# Calculated distance to the site's neighbours and change in volume per atom of point defects in crystals that contain indium

Using UPET with PET-MAD-S 1.6, we computed the distance to the site's neighbours and change in volume per atom of 11 point defects in crystals that contain indium, and the table reports the results.

```
crystal   crystal structure                      defect  mean distance to neighbours (Å)  change in volume (%)
LiInSe2            I4_1/amd  Te-doped, cell of 32 atoms                           2.9209                 1.774
Al2InAs3               Imm2                    16.7% Se                           2.6120                 1.669
GaInSbP                P3m1                    11.1% Sn                           2.6955                 0.634
LaInCu2             Heusler  Pt-doped, cell of 32 atoms                           2.9815                 0.478
Ti3In              P6_3/mmc  Mg-doped, cell of 24 atoms                           2.9452                 0.206
InAgSe2               I-42d  Hg-doped, cell of 40 atoms                           2.6614                -0.019
AlIn4As5                R3m                    8.33% Cd                           2.6057                -0.285
In2SbAs               P-4m2  Hg-doped, cell of 32 atoms                           2.7151                -0.325
YInN2                P4/mmm  Ti-doped, cell of 32 atoms                           2.2379                -0.552
MgIn3            Cu3Au type  Li-doped, cell of 32 atoms                           3.2122                -0.663
Al2InSb3               P3m1                      25% Zn                           2.6772                -1.725
```

The values of the distance to the site's neighbours span a range between Ti-doped YInN2, at 2.2379 Å, and Li-doped MgIn3, at 3.2122 Å. The data give no clear sign that the distance to the site's neighbours depends on the change in volume per atom.